We calculate the Fermi velocity and density of 9 crystals of space group Pmmm with PBE in GPAW 26.7.0, and the table below gives the results.

```
crystal   mean Fermi velocity (×10⁵ m/s)  density (g/cm³)
MnCoNiPt                           2.593           12.038
CaCuSO                             5.905            3.743
Fe2PdPt                            4.285           12.265
MnFePdPt                           3.082           11.833
MnZnPd2                            6.288            9.397
NbCoRuMo                           4.296           10.039
Ni2AuIr                            2.076           15.376
TiNbAl2                            3.829            4.902
CuRh3                              2.677           11.255
```

Of all entries, Ni2AuIr shows the highest density (15.376 g/cm³) and CaCuSO the lowest density (3.743 g/cm³). Crystals with a higher Fermi velocity mostly have a lower density. Fe2PdPt and CuRh3 go against this tendency. The Fermi velocity of Fe2PdPt is higher (4.285 ×10⁵ m/s against 2.677 ×10⁵ m/s), yet its density is higher (12.265 g/cm³ against 11.255 g/cm³).